For 11 crystals of space group P1, the density and volume per atom were calculated with PBE using VASP 6.6.1, and the results are given in the table. The mean atomic mass is not a result of the calculations but follows directly from the chemical formula.

```
crystal   mean atomic mass (u)  density (g/cm³)  volume per atom (Å³)
Cd2HgS3                     87             5.46                  26.4
Si13C3                      25             2.55                  16.4
SnO                         67             5.98                  18.7
ZnBe3Te4                    75             5.13                  24.4
B5O                         12             2.16                   9.0
Si7N8O2                     20             2.73                  12.2
CsH3                        34             2.84                  19.9
Si5P13                      30             2.60                  19.3
TaAs                       128            11.40                  18.6
Si3N4                       20             3.11                  10.7
Be5Te2                      43             4.07                  17.5
```

Crystals with a higher mean atomic mass tend to have a larger volume per atom as well. Counter to the trend, TaAs shows a volume per atom of 18.6 Å³, which is smaller than the 19.9 Å³ found for CsH3, even though TaAs has the higher mean atomic mass (128 u against 34 u). The volume per atom is largest for Cd2HgS3 (26.4 Å³) and smallest for B5O (9.0 Å³). A mean volume per atom of 13.3 Å³ is obtained for the 3 crystals that contain oxygen, and one of 19.1 Å³ for the rest. As is common for PBE, the calculated volumes are expected to be slightly too large and the densities slightly too small.